# Calculated maximum gap near the Fermi level and distance to the site's neighbours of point defects in crystals that contain tellurium

The table lists the maximum gap near the Fermi level and distance to the site's neighbours of 12 point defects in crystals that contain tellurium, calculated with LDA in CP2K.

| crystal | crystal structure | defect | max. gap near the Fermi level (eV) | mean distance to neighbours (Å) |
|---|---|---|---|---|
| GeSb2Te4 | – | 12.5% Pb, sheet | 0.491 | 3.1143 |
| Sb2TeSe2 | R3m | 25% I, −1% biaxial strain in the (0001) plane | 0.261 | 3.1226 |
| AlCdBiTe | R3m | Se-doped, cell of 28 atoms | 0.241 | 2.6080 |
| Zn2TeSe | P-4m2 | Cd-doped, cell of 32 atoms | 0.852 | 2.6757 |
| GeBi2Sb2Te7 | P-3m1 | P-doped, cell of 36 atoms | 0.233 | 2.7813 |
| Ge6Te5S | P1 | Ga-doped, cell of 24 atoms | 0.261 | 2.9471 |
| GaIn3Te2Se2 | P3m1 | 12.5% I | 0.229 | 2.9414 |
| K4TeSe | R-3m | 14.3% I | 1.849 | 3.5617 |
| Mo2TeSe2S | P3m1 | 12.5% Cl | 0.317 | 2.5097 |
| Sc2Ge2Te5 | P-3m1 | S-doped, cell of 36 atoms | 0.548 | 2.7547 |
| Te4S5 | P1 | 6.25% Sb | 0.340 | 2.5395 |
| Zn5CdTeSe5 | Cm | 6.67% Cu | 0.793 | 2.3826 |

At the two ends of the range in distance to the site's neighbours stand K4TeSe with 14.3% I, with 3.5617 Å, and Zn5CdTeSe5 with 6.67% Cu, with 2.3826 Å. The data give no clear trend of maximum gap near the Fermi level with distance to the site's neighbours.